The following table holds calculated values. It gives the volume per atom and c-axis lattice thermal conductivity at 300 K for 19 crystals that contain sulfur. The calculations used r2SCAN in the unnamed plane-wave code.

\begin{tabular}{lrr}
\hline
crystal & volume per atom (Å³) & c-axis lattice thermal conductivity at 300 K (W/(m K)) \\
\hline
MgHg4S5 (I-4m2) & 25.316 & 0.64 \\
MgPb2SeS2 (P-3m1) & 24.474 & 0.90 \\
Cd2HgS3 (P3m1) & 25.599 & 1.52 \\
HfSnS4 (I-4) & 29.436 & 1.74 \\
TiSnS4 (I-4) & 27.036 & 2.58 \\
Cd2TeS (P-4m2) & 30.023 & 4.26 \\
CdZnS2 (P3m1) & 22.385 & 4.84 \\
Cd3Se2S (P3m1) & 27.676 & 4.96 \\
ZnCu2PbS4 (I-4) & 20.641 & 5.74 \\
ZnCu2SiS4 (I-4) & 17.917 & 6.83 \\
ZnCd5S6 (P3m1) & 24.385 & 7.39 \\
Cu2ZnSnS4 (P-42c) & 19.826 & 9.23 \\
Cu2ZnSnS4 (I-4) & 19.824 & 9.78 \\
Zn2InCuS4 (I-42m) & 20.368 & 12.91 \\
MgZn4S5 (I-4m2) & 20.162 & 12.97 \\
CdZnS2 (P-4m2) & 22.313 & 13.24 \\
Zn3Be2SeS4 (I-4m2) & 18.013 & 15.34 \\
Zn4S3O (P6\_3mc) & 17.356 & 21.71 \\
MgS (P4\_2/mnm) & 23.644 & 25.08 \\
\hline
\end{tabular}

Among these crystals, the c-axis lattice thermal conductivity at 300 K is highest for MgS (25.08 W/(m K)). It is lowest for MgHg4S5 (0.64 W/(m K)). As a rule, a larger volume per atom goes with a lower c-axis lattice thermal conductivity at 300 K in this table. MgS and ZnCu2SiS4 go against this tendency. The volume per atom of MgS is larger, at 23.644 Å³ against 17.917 Å³. Yet its c-axis lattice thermal conductivity at 300 K is higher, at 25.08 W/(m K) against 6.83 W/(m K).